### Shear modulus, bulk modulus and minimum direct gap of crystals that contain nitrogen

For 12 crystals that contain nitrogen the table gives shear modulus, bulk modulus and minimum direct gap, each value calculated at the PBEsol level with Quantum ESPRESSO 7.5.

```
crystal	structure	shear modulus (GPa)	bulk modulus (GPa)	minimum direct gap (eV)
Al2GaP2N	Imm2	56	107.8	0.77
Mg3BN3	P4/mmm	51	119.0	0.41
YAlN2	P-4m2	38	146.1	2.17
Sc2AlInN4	P3m1	50	148.1	1.72
HfBN2Cl	I-4m2	32	149.2	3.21
ScInN2	Pmma	59	157.6	1.09
YIn2N3	Immm	96	172.2	0.65
ScAl2GaN4	I-4	78	181.0	3.33
AlN	P4_2/mnm	96	189.9	3.75
Sc2GaN3	P-3m1	118	216.9	1.95
Sc2Al3InN6	P-3m1	152	226.7	1.91
B2PN	Pmc2_1	217	235.3	0.85
```

B2PN comes out with the highest bulk modulus in the table, 235.3 GPa, while Al2GaP2N has the lowest, 107.8 GPa. Looking across the table, a higher shear modulus tends to come with a higher bulk modulus. The tendency does not hold for every pair. Al2GaP2N has the higher shear modulus (56 GPa against 32 GPa for HfBN2Cl), yet its bulk modulus of 107.8 GPa is lower than that of HfBN2Cl, at 149.2 GPa.